Mean nearest-neighbour distance and degree of spin polarisation near the Fermi level of crystals of space group P-6m2

This table holds the calculated mean nearest-neighbour distance and degree of spin polarisation near the Fermi level of 17 crystals of space group P-6m2. The calculations were done in VASP at the PBE level.

```
crystal	mean nearest-neighbour distance (Å)	degree of spin polarisation (%)
CoCuAg2	2.7539	55
FePt9	2.7205	1
Co3Ag5Ru2	2.6382	15
Cr2SbAs	2.6152	32
Co3Cu5Ru2	2.5463	16
NiCu5	2.5386	6
Co2NiPd	2.5048	71
LuCo4Ni	2.4811	76
Cr6CoCu	2.4780	14
Co5Cu3	2.4780	61
Cr3Fe3Bi2	2.4771	16
FeCo3	2.4749	63
Cr3Co3Bi2	2.4715	24
V3GeS4O	2.2457	75
TiNbN2	2.1888	19
ZrCrN2	2.1219	19
MgTiCu2O4	2.0159	24
```

LuCo4Ni has the highest degree of spin polarisation near the Fermi level of all entries (76 %), while FePt9 has the lowest (1 %). If you sort the crystals by mean nearest-neighbour distance, the degree of spin polarisation near the Fermi level does not rise or fall in any clear pattern. Although LuCo4Ni and Cr6CoCu are close in mean nearest-neighbour distance, at 2.4811 Å and 2.4780 Å, their degree of spin polarisation near the Fermi level is quite different (76 % and 14 %).